**Calculated formation energy and net spin moment per atom of crystals that contain tungsten**

Calculated values of the formation energy and net spin moment per atom are presented for 11 crystals that contain tungsten. The calculations were carried out with VASP 6.6.1 at the PBEsol level. The mean atomic mass is not a calculated quantity but follows directly from the chemical formula.

```
crystal,mean atomic mass (u),formation energy (eV/atom),net moment per atom (μB)
HfFe2W (P4/mmm),118.50,-0.080,0.47
Co5W2Mo (Cmmm),94.79,0.030,0.19
Ta4CrW3N8 (P3m1),89.96,-0.864,0.15
Co4WMo (F-43m),85.92,-0.019,0.26
Hf5Cr2WN8 (Cm),80.77,-1.190,0.12
FeWN2 (P6_3/mmc),66.92,-0.397,0.00
NbAl2Co8W (P3m1),66.85,-0.203,0.23
W2MoSnO8 (Immm),59.19,-1.869,0.15
WMo3O8 (R-3),49.97,-1.748,0.60
VWO5 (Pmn2_1),44.97,-2.257,0.12
Fe4WTeO12 (Cmmm),40.38,-1.456,0.26
```

Across the table, the net spin moment per atom spans from 0.00 μB in FeWN2 up to 0.60 μB in WMo3O8. The net spin moment per atom and the formation energy do not appear to be related in any systematic way here. The mean net spin moment per atom is 0.09 μB for the 3 crystals that contain nitrogen and 0.28 μB for all others.